# Shear modulus and bulk modulus of crystals of space group P1

Calculations with SevenNet-l3i5 in SevenNet gave the shear modulus and bulk modulus of 15 crystals of space group P1, which are listed in the table. Unlike the other columns, the mean atomic mass came directly from the formula of each crystal.

```
crystal        shear modulus (GPa)  mean atomic mass (u)  bulk modulus (GPa)
Si4GeSnN8                      103                 29.70              214.35
Li4AlGa3O8                      47                 24.49               85.19
Ca4Zr4S11O                      31                 44.69               64.32
Si16GeC3                        44                 27.90               99.91
Al3Ga3PN5                       71                 32.59              147.52
Y2Sc6AlGaN10                   107                 34.22              180.87
Sc2TaNbO8                       58                 40.98              107.25
HfSi4PbN8                       83                 43.58              151.07
Ga2CuAgTe2SeS                   17                 84.64               49.14
AlGa3Pb2O8                      31                 55.61               57.67
NbWMo2Si4Ge4                    95                 72.63              195.91
Li4Al3GaO8                      53                 19.15               89.17
Cd2Ge2Bi2AsP                     8                111.74               36.78
Na4Mg2SeS3                      12                 31.57               23.25
Ti2TaVO8                        72                 37.97              185.37
```

A higher bulk modulus tended to go with a higher shear modulus in this table. Not every pair followed it. NbWMo2Si4Ge4 had a higher bulk modulus than Y2Sc6AlGaN10 (195.91 GPa against 180.87 GPa), but a shear modulus of 95 GPa, which was lower than the 107 GPa of Y2Sc6AlGaN10. The 3 crystals that contain sulfur averaged 45.57 GPa in bulk modulus, while all other crystals averaged 129.25 GPa. Of all entries, Si4GeSnN8 had the highest bulk modulus, at 214.35 GPa, and Na4Mg2SeS3 the lowest, at 23.25 GPa.